## Computed lattice parameter a, density of states near the Fermi level and density for crystals of space group Pmmm that contain germanium

The lattice parameter a, density of states near the Fermi level and density of the 10 crystals of space group Pmmm that contain germanium in the following table are calculated values, obtained with PBEsol as implemented in CP2K. The mean atomic mass is fixed by the formula of each crystal and is therefore not a calculated quantity.

```
crystal       a (Å)  DOS within 0.2 eV of the Fermi level (states/eV per atom)  density (g/cm³)  mean atomic mass (u)
Ge3SnS4      3.8876                                                      0.025              4.6                    58
PtGe3S4      3.7266                                                      0.344              6.2                    68
Ta3Ge5       3.6458                                                      0.469             11.1                   113
HfTiSiGe     3.7940                                                      0.513              8.2                    82
ZrTiSiGe     3.8199                                                      0.516              5.9                    60
TiNbSiGe     3.6241                                                      0.596              6.4                    60
Ti2SiGe      3.6394                                                      0.603              5.4                    49
Ti3NbSi2Ge2  3.6337                                                      0.609              5.9                    55
Ta3NbGe4     3.6996                                                      0.637             10.7                   116
TiTaGe2      3.3747                                                      0.717              9.6                    94
```

The density of states near the Fermi level is highest for TiTaGe2, at 0.717 states/eV per atom, and lowest for Ge3SnS4, at 0.025 states/eV per atom. There is a general tendency for the density of states near the Fermi level to be lower in crystals whose lattice parameter a is larger. This is not without exceptions. Ta3NbGe4, whose lattice parameter a of 3.6996 Å is larger than that of TiNbSiGe (3.6241 Å), has a density of states near the Fermi level of 0.637 states/eV per atom, which is higher than the 0.596 states/eV per atom of TiNbSiGe. The 6 crystals that contain titanium have a mean density of states near the Fermi level of 0.592 states/eV per atom, while the remaining ones average 0.369 states/eV per atom.